The substitution energy, distance to the site's neighbours, maximum gap near the Fermi level and change in volume per atom given below for 13 indium-doped crystals were obtained from PBEsol calculations performed with VASP 6.6.1.

| crystal | crystal structure | defect | substitution energy (eV) | mean distance to neighbours (Å) | max. gap near the Fermi level (eV) | change in volume (%) |
|---|---|---|---|---|---|---|
| Ba2ZrHfO6 | P4/mmm | In-doped, cell of 40 atoms | 8.068 | 2.15 | 3.3 | 0.9 |
| MgZnSiO4 | I2_12_12_1 | In-doped, cell of 28 atoms | 1.737 | 2.18 | 2.5 | 3.8 |
| SrSnO3 | Imma | In-doped, cell of 30 atoms | 2.437 | 2.13 | 2.0 | 1.4 |
| ZnCdSiO4 | I2_12_12_1 | In-doped, cell of 28 atoms | 6.861 | 2.05 | 1.6 | 4.7 |
| SiGeSnN4 | Cc | In-doped, cell of 28 atoms | 1.421 | 2.05 | 1.4 | 0.8 |
| SiC | zinc blende | In-doped, cell of 32 atoms | 4.256 | 2.14 | 1.3 | 3.0 |
| MgZnO2 | P4/mmm | In-doped, cell of 32 atoms | 4.511 | 2.20 | 1.2 | 4.0 |
| ZrSiC2 | R3m | In-doped, cell of 28 atoms | 1.894 | 2.29 | 1.0 | 2.8 |
| AlGaAsP | R3m | In-doped, cell of 28 atoms | 0.760 | 2.56 | 1.0 | 1.5 |
| MgCdHgS3 | P3m1 | In-doped, cell of 24 atoms | -0.230 | 2.50 | 0.8 | 1.3 |
| ZnSnP2 | I-42d | In-doped, cell of 32 atoms | 0.347 | 2.53 | 0.8 | -0.2 |
| MgZn3O4 | P3m1 | In-doped, cell of 32 atoms | 0.818 | 2.10 | 0.8 | 2.6 |
| ZnCd2Te3 | P3m1 | In-doped, cell of 24 atoms | 0.781 | 2.93 | 0.3 | 3.1 |

The values of substitution energy span the interval between -0.230 eV, for In-doped MgCdHgS3, and 8.068 eV, for In-doped Ba2ZrHfO6. In most cases, a crystal whose maximum gap near the Fermi level is larger also has a substitution energy that is higher. The trend does not hold for In-doped MgZnSiO4 and In-doped MgZnO2. The maximum gap near the Fermi level is larger for In-doped MgZnSiO4 (2.5 eV) than for In-doped MgZnO2 (1.2 eV), but the substitution energy of In-doped MgZnSiO4, 1.737 eV, is lower than the 4.511 eV of In-doped MgZnO2. Another such case involves In-doped SiGeSnN4 and In-doped ZrSiC2. Here In-doped SiGeSnN4 has the larger maximum gap near the Fermi level (1.4 eV versus 1.0 eV), whereas its substitution energy (1.421 eV) is lower than that of In-doped ZrSiC2 (1.894 eV). The mean substitution energy is 4.072 eV for the 6 crystals that contain oxygen and 1.318 eV for those that do not. Only neutral defects were treated, with the pure elements taken as the source and sink of exchanged atoms.